### Table of density of states near the Fermi level and distance to the site's neighbours for point defects in crystals that contain carbon

LDA calculations in VASP supply the density of states near the Fermi level and distance to the site's neighbours for the 9 point defects in crystals that contain carbon of this table.

```
crystal     crystal structure                      defect  DOS within 0.4 eV of the Fermi level (states/eV per atom)  mean distance to neighbours (Å)
Co2C                     Pnnm                       25% P                                                        0.9                           2.1665
HfAl2W3C2                P3m1  Hg-doped, cell of 32 atoms                                                        0.4                           2.9369
TiTa3C3                   R3m  Nb-doped, cell of 28 atoms                                                        0.4                           2.2267
HfMoCN                   P3m1                      25% Sn                                                        0.4                           2.3330
TiNb3Al2C2               P3m1   P-doped, cell of 32 atoms                                                        0.4                           2.2967
Hf2InC               P6_3/mmc  Si-doped, cell of 32 atoms                                                        0.3                           2.4319
HfTaC2                 P4/mmm   B-doped, cell of 32 atoms                                                        0.2                           2.2644
Al3InC3                 P-6m2                     8.33% N                                                        0.2                           2.0445
Ta3AlC2              P6_3/mmc  Ga-doped, cell of 48 atoms                                                        0.2                           2.9381
```

Across these crystals, the density of states near the Fermi level gives no clear guide to the distance to the site's neighbours. The distance to the site's neighbours ranges from 2.0445 Å for Al3InC3 with 8.33% N to 2.9381 Å for Ga-doped Ta3AlC2.